Density, formation energy and mean nearest-neighbour distance of crystals that contain tantalum

Let's look at 10 crystals that contain tantalum. We use Quantum ESPRESSO with PBE to calculate their density, formation energy and mean nearest-neighbour distance, and the table sums them up. One column is not a calculated result: the mean atomic mass, which we read off the formula.

| crystal | density (g/cm³) | formation energy (eV/atom) | mean atomic mass (u) | mean nearest-neighbour distance (Å) |
|---|---|---|---|---|
| TaVO5 (P4/nmm) | 5.471 | -2.608 | 45 | 1.75 |
| Ta3Al4C6 (R-3m) | 8.153 | -0.324 | 56 | 2.07 |
| TaAgO3 (R-3c) | 9.031 | -1.977 | 67 | 2.10 |
| Ta2V3CN4 (P3m1) | 9.938 | -0.930 | 58 | 2.12 |
| Ta2Nb4C3N3 (Pm) | 10.002 | -0.718 | 68 | 2.24 |
| Ta3VP4 (Pmm2) | 9.697 | -0.899 | 90 | 2.48 |
| HfTaGaCo3 (P-6m2) | 12.278 | -0.330 | 101 | 2.53 |
| TaNbRu2 (P4/mmm) | 12.277 | -0.276 | 119 | 2.72 |
| Ta2Sn (P6_3/mmc) | 13.873 | 0.198 | 160 | 2.81 |
| Ta3W (P4/mmm) | 17.154 | -0.032 | 182 | 2.84 |

- The density runs from 5.471 g/cm³ for TaVO5 up to 17.154 g/cm³ for Ta3W.
- The table shows a clear tendency. Crystals whose density is higher mostly have a mean nearest-neighbour distance that is larger too.
- Compare Ta2V3CN4 with Ta3VP4. With 9.938 g/cm³ against 9.697 g/cm³, Ta2V3CN4 has the higher density, yet its mean nearest-neighbour distance of 2.12 Å comes out smaller than the 2.48 Å we find for Ta3VP4.
- We get a mean density of 8.369 g/cm³ for the 3 crystals that contain vanadium and 11.824 g/cm³ for all the others.

With PBE, volumes tend to come out a little too large, which makes the densities a little too low.